## Calculated mean nearest-neighbour distance, estimated Vickers hardness, bulk modulus and elastic constant C11 of crystals that contain gallium

Below are the mean nearest-neighbour distance, estimated Vickers hardness, bulk modulus and elastic constant C11 of 10 crystals that contain gallium. All values come from calculations with WC in SIESTA.

| crystal | structure | mean nearest-neighbour distance (Å) | estimated Vickers hardness (GPa) | bulk modulus (GPa) | C11 (GPa) |
|---|---|---|---|---|---|
| GaP | zinc blende | 2.37 | 8.1 | 84.5 | 135.1 |
| GaInP2 | P-4m2 | 2.43 | 5.9 | 71.8 | 131.5 |
| Ga2SbAs | P3m1 | 2.53 | 4.9 | 57.6 | 104.5 |
| Ga4As3P | P-43m | 2.42 | 6.6 | 70.6 | 111.8 |
| Ga4Sb3P | P-43m | 2.52 | 5.0 | 55.3 | 87.0 |
| GaSb | wurtzite | 2.66 | 4.5 | 50.3 | 93.9 |
| GaAlSb2 | P3m1 | 2.67 | 4.4 | 52.8 | 95.6 |
| GaAs | zinc blende | 2.47 | 6.3 | 68.6 | 107.4 |
| Ga2AsP | P3m1 | 2.40 | 7.0 | 75.8 | 142.4 |
| GaInN2 | P-4m2 | 2.03 | 9.9 | 149.2 | 261.8 |

Taken over the whole table, a smaller mean nearest-neighbour distance is mostly found together with a higher estimated Vickers hardness. The tendency does not hold for GaAs and GaInP2. Of the two, GaAs has the higher estimated Vickers hardness (6.3 GPa against 5.9 GPa), while its mean nearest-neighbour distance is larger: 2.47 Å against 2.43 Å. The 4 crystals that contain antimony have a mean estimated Vickers hardness of 4.7 GPa, the others one of 7.3 GPa. Among these crystals, GaInN2 has the highest estimated Vickers hardness, at 9.9 GPa, while GaAlSb2 has the lowest, at 4.4 GPa.